I run PBE calculations in CP2K 2026.2 for 7 crystals that contain indium, and the table shows the resulting Fermi velocity and volume per atom. The mean atomic mass is taken from the formula, not from the calculations.

```
crystal      structure  mean Fermi velocity (×10⁵ m/s)  mean atomic mass (u)  volume per atom (Å³)
InAuPdSb         F-43m                            4.95                134.99                 21.14
InAuPdSn         F-43m                            7.55                134.23                 20.91
CaIn         CsCl type                            8.99                 77.45                 29.09
InS          CsCl type                           10.50                 73.44                 21.29
AlInCu    half-Heusler                           11.78                 68.45                 18.99
In2CO              R3m                            3.70                 64.41                 17.31
NaInO           P4/mmm                            5.32                 51.27                 17.80
```

The volume per atom and the mean atomic mass mostly go together. A larger volume per atom usually comes with a higher mean atomic mass. CaIn and InAuPdSb go against this: CaIn has the larger volume per atom (29.09 Å³ against 21.14 Å³), yet its mean atomic mass is lower, 77.45 u against 134.99 u. One more counterexample involves InAuPdSn and InS. For InAuPdSn the volume per atom is 20.91 Å³, and for InS it is 21.29 Å³, so InS has the larger volume per atom, but the mean atomic mass of InS (73.44 u) is lower than that of InAuPdSn (134.23 u). InAuPdSn and InS have nearly the same volume per atom, 20.91 Å³ and 21.29 Å³, but their mean atomic mass differs clearly: 134.23 u against 73.44 u. CaIn has the largest volume per atom in the table, 29.09 Å³, and In2CO the smallest, 17.31 Å³.

The volumes here come from PBE, which usually overestimates them slightly, so the densities run slightly low.